**Values of electron affinity, minimum direct gap and ionisation energy across films with (11-20) faces**

Calculations with HSE06@PBE in GPAW 26.7.0 give the electron affinity, minimum direct gap and ionisation energy of 20 films with (11-20) faces, collected in the table. The crystal structures were relaxed beforehand with PBEsol.

```
crystal	crystal structure	film	electron affinity (eV)	minimum direct gap (eV)	ionisation energy (eV)
NaSbTeSe(11-20)	R3m	6.3 Å	3.77	1.1	4.866
GaSb(11-20)	wurtzite	12.9 Å	3.71	1.4	4.843
NaSnN(11-20)	P6_3mc	5.0 Å	2.01	1.5	3.380
Cs2PtC2(11-20)	P-3m1	8.4 Å	1.40	1.6	2.872
SiGe(11-20)	P3m1	7.8 Å, H-capped	3.13	1.8	4.958
Cd2TeSe(11-20)	R3m	8.9 Å	3.85	2.1	5.912
MgCdTeS(11-20)	–	8 Å, Te at the surface	3.41	2.1	5.500
Al2AsP(11-20)	P3m1	11.8 Å	3.62	2.3	5.913
ZnCdTe2(11-20)	R3m	6.6 Å	3.42	2.4	5.669
SnC(11-20)	wurtzite	10.7 Å, H-capped	2.23	2.8	5.001
MgSiN2(11-20)	P3m1	9.3 Å	2.54	3.1	5.590
MgZnTe2(11-20)	P3m1	8.8 Å	3.01	3.1	6.079
Zn2TeS(11-20)	P3m1	6.1 Å	3.20	3.1	6.158
AlGaIn2O6(11-20)	R-3	5.3 Å	4.53	3.1	7.625
MgCdTe2(11-20)	P3m1	4.6 Å	2.92	3.3	6.254
MgCdS2(11-20)	–	8 Å, S at the surface	3.59	3.4	6.983
MgZnO2(11-20)	R3m	8.1 Å	3.31	3.8	6.991
La2O3(11-20)	P-3m1	9.8 Å	0.95	4.1	4.968
AlN(11-20)	wurtzite	9.4 Å	2.47	4.3	6.774
Cs2NaBr3(11-20)	P-3m1	4.7 Å	1.33	5.2	6.485
```

Cs2NaBr3(11-20) has the largest minimum direct gap in the table at 5.2 eV, while NaSbTeSe(11-20) has the smallest at 1.1 eV. A larger minimum direct gap mostly goes with a higher ionisation energy.

The trend does not hold for La2O3(11-20) and Al2AsP(11-20). Although the minimum direct gap of La2O3(11-20) is larger (4.1 eV versus 2.3 eV), its ionisation energy, 4.968 eV, is lower than that of Al2AsP(11-20), 5.913 eV. A mean minimum direct gap of 3.7 eV is found for the 3 crystals that contain oxygen, against 2.6 eV for all others.